The following table reports calculated values of the band gap and formation energy for 7 crystals that contain caesium, obtained at the PBEsol level in SIESTA.

```
crystal,band gap (eV),formation energy (eV/atom)
CsTlICl (P4mm),2.54,-1.54
Cs2PdF6 (Fm-3m),2.18,-2.31
Cs2CdPbCl6 (P4/mmm),1.05,-1.76
Cs2Ag8Te3Se3 (Pmm2),0.00,-0.26
CsTlBr3 (Fm-3m),0.00,-1.47
Cs4Ba5Na3 (Amm2),0.00,0.10
CsCdH3 (cubic perovskite),0.00,-0.17
```

Taken together, the entries show the band gap falling as the formation energy grows in most cases, so that a higher formation energy mostly goes with a smaller band gap. A counterexample is provided by CsTlICl, whose formation energy is higher than that of Cs2PdF6 (−1.54 eV/atom against −2.31 eV/atom) while its band gap is larger (2.54 eV against 2.18 eV). Of the crystals in the table, Cs4Ba5Na3 has the highest formation energy, at 0.10 eV/atom, while Cs2PdF6 has the lowest, at −2.31 eV/atom.